Calculations with r2SCAN+SOC in the unnamed code provide the volume per atom and formation energy of the 8 crystals that contain phosphorus gathered in the table below.

| crystal | volume per atom (Å³) | formation energy (eV/atom) |
|---|---|---|
| TaNbP2 (Pmma) | 16.1 | −0.627 |
| AlSb3PN3 (P3m1) | 21.0 | 0.179 |
| Zr2Pb2P3Cl3 (P-6m2) | 23.0 | −0.766 |
| Cd2SiGeAs2P2 (C2) | 23.2 | −0.200 |
| Th4As3PTe4 (I-42m) | 27.4 | −1.352 |
| Ba2Na3SrP3 (Amm2) | 27.4 | −0.982 |
| Zn3In3As2PTe3 (Cm) | 28.1 | −0.464 |
| Na4Ag5P3 (P-1) | 32.3 | −0.103 |

Among these crystals the volume per atom is largest for Na4Ag5P3, at 32.3 Å³, and smallest for TaNbP2, at 16.1 Å³. If one sets the volume per atom against the formation energy, no consistent pattern emerges for these crystals.